## Films that contain zirconium compared by surface energy and mean nearest-neighbour distance

Below are surface energy and mean nearest-neighbour distance of 12 films that contain zirconium. None of the values is measured. They were computed in UPET 0.3.1 with PET-MAD-S 1.6.

```json
[
  {"crystal": "ZrHfO4(110)", "crystal structure": "I4_1/a", "film": "7.2 Å", "surface energy (J/m²)": 1.234, "mean nearest-neighbour distance (Å)": 2.02},
  {"crystal": "ZrO2(010)", "crystal structure": "P2_1/c", "film": "7.8 Å", "surface energy (J/m²)": 2.564, "mean nearest-neighbour distance (Å)": 2.02},
  {"crystal": "ZrTi3N4(11-20)", "crystal structure": "R-3m", "film": "4.6 Å", "surface energy (J/m²)": 3.082, "mean nearest-neighbour distance (Å)": 2.08},
  {"crystal": "ZrTaCN(110)", "crystal structure": "P4/mmm", "film": "4.5 Å", "surface energy (J/m²)": 1.630, "mean nearest-neighbour distance (Å)": 2.19},
  {"crystal": "Zr2HfN3(110)", "crystal structure": "I4/mmm", "film": "9.1 Å", "surface energy (J/m²)": 1.405, "mean nearest-neighbour distance (Å)": 2.20},
  {"crystal": "ZrN(001)", "crystal structure": "rock salt", "film": "15.9 Å", "surface energy (J/m²)": 1.411, "mean nearest-neighbour distance (Å)": 2.25},
  {"crystal": "ZrC(110)", "crystal structure": "rock salt", "film": "9.9 Å", "surface energy (J/m²)": 3.461, "mean nearest-neighbour distance (Å)": 2.25},
  {"crystal": "Zr3CN2(001)", "crystal structure": "I4/mmm", "film": "13.8 Å", "surface energy (J/m²)": 1.291, "mean nearest-neighbour distance (Å)": 2.27},
  {"crystal": "ZrHf2C3(001)", "crystal structure": "Immm", "film": "5.0 Å", "surface energy (J/m²)": 3.920, "mean nearest-neighbour distance (Å)": 2.27},
  {"crystal": "ZrVP(100)", "crystal structure": "Pnma", "film": "13.1 Å", "surface energy (J/m²)": 2.477, "mean nearest-neighbour distance (Å)": 2.50},
  {"crystal": "Zr2S(11-20)", "crystal structure": "CdI2 type", "film": "7.0 Å", "surface energy (J/m²)": 1.795, "mean nearest-neighbour distance (Å)": 2.53},
  {"crystal": "ZrTa2(100)", "crystal structure": "I4/mmm", "film": "8.4 Å", "surface energy (J/m²)": 2.273, "mean nearest-neighbour distance (Å)": 2.77}
]
```

In this set, the mean nearest-neighbour distance does not follow the surface energy in any clear way.